# Crystals that contain silver: computed volume per atom, density, effective electron mass and minimum direct gap

LDA calculations with SIESTA 5.4.2 were performed for 7 crystals that contain silver, and the resulting volume per atom, density, effective electron mass and minimum direct gap are given in the table.

```
crystal              volume per atom (Å³)  density (g/cm³)  electron mass (mₑ)  minimum direct gap (eV)
AgBiNCl (R3m)                      18.590              8.2                 0.4                      1.3
Ga2CuAgO4 (P-6m2)                  11.180              7.0                 0.4                      1.3
YAgO2 (R-3m)                       15.788              6.0                 0.6                      3.0
CuAgBr2 (P3m1)                     24.097              5.7                 0.2                      0.7
AgHS (Pmc2_1)                      15.615              5.0                 0.4                      1.4
Al3AgAs2Se2 (P-4m2)                23.268              4.4                 0.1                      1.1
LiAl2AgSe4 (I-4)                   23.009              4.4                 0.2                      2.2
```

Crystals with a larger volume per atom tend to show a smaller effective electron mass. This tendency is not followed by YAgO2 and Ga2CuAgO4. Although the volume per atom of YAgO2 is larger (15.788 Å³ against 11.180 Å³), its effective electron mass of 0.6 mₑ is larger than the 0.4 mₑ of Ga2CuAgO4.